Results for crystals of space group Fd-3m: formation energy, band gap on the k-point mesh, lattice parameter a and net spin moment per atom

This table holds calculated formation energy, band gap on the k-point mesh, lattice parameter a and net spin moment per atom for 13 crystals of space group Fd-3m. The method was PBE+U, run in VASP 6.6.1. Zero stands for any gap under 0.1 eV. Whether all of these crystals can be made is not shown by such calculations. Some have never been more than hypothetical.

| crystal | formation energy (eV/atom) | gap on the k-point mesh (eV) | a (Å) | net moment per atom (μB) |
|---|---|---|---|---|
| NaGdTe2 | -1.521 | 0.92 | 12.77 | 1.750 |
| Gd2Pt2O7 | -2.414 | 1.15 | 10.37 | 1.273 |
| Cr2Sb2O7 | -1.867 | 0.00 | 10.26 | 0.727 |
| Mn2Au2OF6 | -1.879 | 0.00 | 10.72 | 0.727 |
| Y2Mn2O7 | -2.905 | 1.02 | 10.02 | 0.545 |
| Mn2In2O7 | -1.906 | 1.23 | 9.88 | 0.545 |
| Co2Ru2O7 | -1.277 | 0.00 | 9.88 | 0.287 |
| Y2V2O7 | -3.245 | 1.11 | 10.11 | 0.182 |
| V2Bi2O7 | -2.098 | 0.44 | 10.35 | 0.182 |
| Co2Sb2O7 | -1.585 | 0.73 | 10.16 | 0.000 |
| Zn2Ni2OF6 | -2.191 | 2.57 | 10.00 | 0.000 |
| Ni2Pb2OF6 | -2.241 | 2.22 | 10.89 | 0.000 |
| Gd2Ge2O7 | -2.975 | 2.62 | 10.13 | 0.000 |

The band gap on the k-point mesh tends to fall as the formation energy rises. It is mostly smaller where the formation energy is higher. Check Zn2Ni2OF6 and Y2V2O7 for yourself. Zn2Ni2OF6 has the higher formation energy (-2.191 eV/atom, against -3.245 eV/atom for Y2V2O7), yet its band gap on the k-point mesh (2.57 eV) is larger than that of Y2V2O7 (1.11 eV). NaGdTe2 and Mn2Au2OF6 form another exception. NaGdTe2 has the higher formation energy, -1.521 eV/atom against -1.879 eV/atom. Its band gap on the k-point mesh is nonetheless larger, 0.92 eV against 0.00 eV. Compare Mn2Au2OF6 and Mn2In2O7. Their formation energy is close, at -1.879 eV/atom and -1.906 eV/atom. Their band gap on the k-point mesh is far apart, at 0.00 eV and 1.23 eV.